Crystals of space group I4mm and their formation energy, density and volume per atom

The table lists 11 crystals of space group I4mm together with their formation energy, density and volume per atom, as calculated with MACE-MPA-0 in MACE 0.3.16. The mean atomic mass is given by the formula of each crystal and is not an output of the calculations.

| crystal | formation energy (eV/atom) | density (g/cm³) | volume per atom (Å³) | mean atomic mass (u) |
|---|---|---|---|---|
| HfSnPb2O6 | -2.1345 | 9.3 | 14.38 | 80.76 |
| TaVSe5 | -0.2570 | 4.0 | 37.41 | 89.54 |
| BaSn2PbO6 | -1.9359 | 7.7 | 14.54 | 67.79 |
| HfTiSn2Pb4O12 | -2.0579 | 8.8 | 13.98 | 74.23 |
| ScBiTeO2 | -1.9155 | 7.4 | 18.57 | 82.71 |
| Sr3HfGeO7 | -2.9408 | 6.2 | 13.88 | 52.16 |
| ZrHfCrN3 | -1.3153 | 9.1 | 11.12 | 60.62 |
| ZrSnPb2O6 | -2.0649 | 8.1 | 14.69 | 72.03 |
| TiAlCu | -0.2940 | 5.3 | 14.39 | 46.13 |
| In2Ni3Au | -0.0373 | 10.2 | 16.43 | 100.45 |
| Ca3Zn3B2N6 | -0.5459 | 3.8 | 13.13 | 30.15 |

The volume per atom is largest for TaVSe5 and smallest for ZrHfCrN3, with values of 37.41 Å³ and 11.12 Å³. On the whole, the mean atomic mass follows the volume per atom upward, although some crystals may not fit the trend. Compare BaSn2PbO6 with HfSnPb2O6. The volume per atom is larger for BaSn2PbO6 (14.54 Å³ against 14.38 Å³), but the mean atomic mass of BaSn2PbO6 is lower (67.79 u against 80.76 u). The volume per atom barely separates HfSnPb2O6 from TiAlCu, at 14.38 Å³ and 14.39 Å³, while the mean atomic mass does, at 80.76 u and 46.13 u.

Calculations of this kind don't show whether all of these crystals can be made, and some of them exist only on paper.